The basal-plane lattice thermal conductivity at 300 K, maximum zone-centre phonon frequency without LO shift and mean nearest-neighbour distance given here for 9 crystals of space group P3m1 were calculated, with r2SCAN as the method and the unnamed code as the code.

```
crystal     basal-plane lattice thermal conductivity at 300 K (W/(m K))  max. phonon at Γ, no LO shift (cm⁻¹)  mean nearest-neighbour distance (Å)
Mg2ZnCdO4                                                          27.0                                640.94                                1.989
MgZn3S4                                                            20.3                                394.39                                2.345
Mg2ZnCdS4                                                          11.6                                399.44                                2.420
Mg2ZnCdSe4                                                          7.6                                321.32                                2.541
ZnCd2Se3                                                            4.8                                219.29                                2.552
Cd6SeS5                                                             8.2                                293.97                                2.556
In2SbAs                                                            12.2                                203.65                                2.700
AlIn3Sb4                                                           12.8                                308.45                                2.773
Cd3HgTe4                                                            2.0                                153.81                                2.840
```

The basal-plane lattice thermal conductivity at 300 K and the maximum zone-centre phonon frequency without LO shift broadly follow each other in this table: where one is higher, the other is mostly higher. An example that does not fit is In2SbAs, whose basal-plane lattice thermal conductivity at 300 K (12.2 W/(m K)) is higher than that of Mg2ZnCdSe4 (7.6 W/(m K)), although its maximum zone-centre phonon frequency without LO shift (203.65 cm⁻¹) is lower than that of Mg2ZnCdSe4 (321.32 cm⁻¹). Comparing AlIn3Sb4 with Mg2ZnCdS4 gives another case of this kind. The basal-plane lattice thermal conductivity at 300 K is higher for AlIn3Sb4, 12.8 W/(m K) against 11.6 W/(m K) for Mg2ZnCdS4, but the maximum zone-centre phonon frequency without LO shift of AlIn3Sb4, at 308.45 cm⁻¹, is lower than the 399.44 cm⁻¹ found for Mg2ZnCdS4. If we take only the 4 crystals that contain magnesium, the mean basal-plane lattice thermal conductivity at 300 K is 16.6 W/(m K), compared with 8.0 W/(m K) for the remaining ones. Down one group (Mg2ZnCdO4 27.0 W/(m K), Mg2ZnCdS4 11.6 W/(m K), Mg2ZnCdSe4 7.6 W/(m K)), the basal-plane lattice thermal conductivity at 300 K decreases without exception. Whether all of these crystals can be made is not something these calculations answer. Some of them exist only on paper.